Results for point defects in crystals that contain sulfur: distance to the site's neighbours and change in volume per atom

The following table summarises the distance to the site's neighbours and change in volume per atom obtained so far for 18 point defects in crystals that contain sulfur. Every value comes from a calculation with PBE+D3(BJ), run in VASP 6.6.1.

| crystal | crystal structure | defect | mean distance to neighbours (Å) | change in volume (%) |
|---|---|---|---|---|
| Zr2TiSe3S3 | P3m1 | Sc-doped, cell of 36 atoms | 2.6034 | -1.1 |
| ReMo3S8 | Pmm2 | Se-doped, cell of 24 atoms | 2.5221 | 1.2 |
| TaMoSe2S2 | P3m1 | 12.5% Cl, −1.5% biaxial strain in the (0001) plane | 2.4708 | -1.2 |
| HfS2 | CdI2 type | La-doped, cell of 27 atoms | 2.8408 | 1.1 |
| Ta2PdSe2S4 | Cm | 16.7% Hf | 2.6345 | 1.1 |
| MoTeS | Pm | 25% Bi | 2.8519 | -0.4 |
| NbMoS4 | P-6m2 | Cr-doped, cell of 24 atoms | 2.3443 | -2.0 |
| TiPb2S6 | P-3m1 | 16.7% N | 2.3107 | -9.2 |
| ZrTiS4 | P-3m1 | 3.12% P | 2.4586 | -1.0 |
| W2Mo2Se3S5 | P3m1 | Nb-doped, cell of 36 atoms | 2.4505 | 0.2 |
| WSeS | P-6m2 | 8.33% V | 2.4158 | -0.6 |
| Sb4Te5S | P1 | Cl-doped, cell of 30 atoms | 2.9298 | -0.2 |
| ZrMoS4 | P-6m2 | 6.25% As | 2.7705 | 0.0 |
| ZrSnSe2S2 | P3m1 | 12.5% As | 2.6872 | -0.6 |
| WS2 | R3m | 8.33% V | 2.3518 | -1.2 |
| Sn2SeS3 | P3m1 | 16.7% Br, −1% biaxial strain in the (0001) plane | 2.9313 | 2.7 |
| TaMoS4 | P-6m2 | 6.25% As, −1.2% biaxial strain in the (0001) plane | 2.6539 | 1.0 |
| In2SeS | P-6m2 | 25% Sb | 2.9222 | 0.8 |

As the distance to the site's neighbours becomes larger, the change in volume per atom generally becomes larger as well, though a few crystals may depart from this pattern. This tendency does not hold everywhere. MoTeS with 25% Bi has a larger distance to the site's neighbours than Se-doped ReMo3S8 (2.8519 Å against 2.5221 Å), yet its change in volume per atom of -0.4 % is smaller than the 1.2 % of Se-doped ReMo3S8.